We calculated the band gaps of 14 crystals of three elements with SCAN in VASP. The table gives the values. Before these calculations, the structures were relaxed with PBEsol. No calculation was needed for the mean atomic mass, which followed from the formula.

```
crystal          structure  mean atomic mass (u)  band gap (eV)
Lu2Si2O7              C2/m                 47.10          5.190
Al3GaO6                 Cm                 24.67          4.590
BaPbF6                R-3m                 57.31          3.573
KTaO3     cubic perovskite                 53.61          2.533
Hf2TiO6             I4/mmm                 55.65          1.783
GaCuO2                R-3m                 41.32          1.228
Sc3Al2N5              Immm                 25.89          0.928
AlIn2Sb3            C222_1                103.65          0.400
CoCuRu                P3m1                 74.52          0.000
InCo4Bi              P-6m2                 93.26          0.000
FeNiPt2               P2/m                126.17          0.000
TaNb2P3               Immm                 76.61          0.000
Fe2AsI                 R3m                 78.38          0.000
CoAgMo6               Pm-3                 92.81          0.000
```

- Among the crystals in the table, 5 contain oxygen. Their mean band gap came to 3.065 eV, while the remaining crystals averaged 0.545 eV.
- Crystals with a larger band gap mostly had a lower mean atomic mass.
- Against this tendency, BaPbF6 had a larger band gap than Sc3Al2N5 (3.573 eV against 0.928 eV) but a mean atomic mass that was higher (57.31 u against 25.89 u).
- AlIn2Sb3 and CoCuRu were a further exception: AlIn2Sb3 had the larger band gap of the two (0.400 eV against 0.000 eV), yet its mean atomic mass was higher than that of CoCuRu (103.65 u against 74.52 u).